This table contains 16 point defects in crystals that contain zirconium. Their maximum shift of a host atom and defect formation energy were not taken from experiment but calculated with rVV10 in the unnamed plane-wave code.

```
crystal,crystal structure,defect,max. shift of a host atom (Å),defect formation energy (eV)
ZrMoSe4,P-6m2,"O interstitial, cell of 25 atoms",0.7,-2.644
Zr4Te3Se3S2,P3m1,"Se vacancy (site 3 of 3), cell of 47 atoms",0.7,2.280
ZrTe2,CdI2 type,"Zr vacancy, cell of 26 atoms",1.0,1.569
ZrPtTeS3,P3m1,"Te vacancy, cell of 23 atoms",0.1,1.545
Zr3Te2S4,P3m1,"S vacancy (site 2 of 4), cell of 35 atoms",0.1,4.094
ZrHf3S8,P-3m1,"H interstitial, cell of 37 atoms",0.1,0.833
Zr3TiTe7Se,P3m1,"Ti-on-Te antisite (site 2 of 7), cell of 36 atoms",0.1,3.555
ZrSnS4,P2/m,"S vacancy (next to 2 Sn and 1 Zr), cell of 23 atoms",0.5,1.119
Zr2TiSe4S2,P3m1,"Se vacancy (site 1 of 4), cell of 35 atoms",0.1,3.219
ZrMoTe4,P2_1/m,"Te vacancy (site 4 of 4), cell of 23 atoms",0.2,1.937
ZrHfTe2Se2,P2/m,"Kr interstitial, cell of 25 atoms",1.6,3.430
Zr3Te2Se4,P3m1,"F interstitial, cell of 37 atoms",0.5,-2.387
ZrI2Cl2,P2/c,"I vacancy, cell of 29 atoms",0.7,2.552
Zr3WSe6S2,P3m1,"Se vacancy (site 3 of 6), cell of 35 atoms",0.6,2.293
ZrTaSn2Se8,P2/m,"Se vacancy (next to 2 Sn and 1 Ta), cell of 35 atoms",0.5,0.698
Zr2Hf3SeS9,Cm,"S vacancy (site 7 of 9), cell of 29 atoms",0.3,3.941
```

The maximum shift of a host atom and the defect formation energy appear to be unrelated for the crystals listed here. At the upper end of the range of defect formation energy lies the S vacancy in Zr3Te2S4 with 4.094 eV. At the lower end lies the O interstitial in ZrMoSe4 with -2.644 eV.

Only neutral defects are included, and their energies are taken relative to the pure elements with which atoms are exchanged.